A table of crystals that contain selenium with their volume per atom and band gap

We calculated the volume per atom and band gap of 7 crystals that contain selenium with HSEsol in the unnamed plane-wave code, and the table collects the results. Unlike the other columns, the mean atomic mass comes directly from the formula, not from the calculations.

```json
[
  {"crystal": "Pd3Se2", "structure": "R32", "volume per atom (Å³)": 18.13, "band gap (eV)": 0.0, "mean atomic mass (u)": 95.4},
  {"crystal": "CdSe", "structure": "rock salt", "volume per atom (Å³)": 22.15, "band gap (eV)": 0.2, "mean atomic mass (u)": 95.7},
  {"crystal": "PbSe", "structure": "rock salt", "volume per atom (Å³)": 28.34, "band gap (eV)": 0.6, "mean atomic mass (u)": 143.1},
  {"crystal": "GaCuSe2", "structure": "I-42d", "volume per atom (Å³)": 21.38, "band gap (eV)": 1.4, "mean atomic mass (u)": 72.8},
  {"crystal": "Ga2Cu2SeS3", "structure": "C2", "volume per atom (Å³)": 19.03, "band gap (eV)": 2.0, "mean atomic mass (u)": 55.2},
  {"crystal": "LaLuSe3", "structure": "Pnma", "volume per atom (Å³)": 26.69, "band gap (eV)": 2.6, "mean atomic mass (u)": 110.2},
  {"crystal": "LiGaSeS", "structure": "I2_12_12_1", "volume per atom (Å³)": 21.03, "band gap (eV)": 3.7, "mean atomic mass (u)": 46.9}
]
```

PbSe has the largest volume per atom in the table, 28.34 Å³, and Pd3Se2 the smallest, 18.13 Å³. A larger volume per atom tends to go with a higher mean atomic mass in this table. The tendency does not hold for LiGaSeS and Pd3Se2. Although LiGaSeS has the larger volume per atom, 21.03 Å³ compared with 18.13 Å³, its mean atomic mass of 46.9 u is lower than the 95.4 u of Pd3Se2.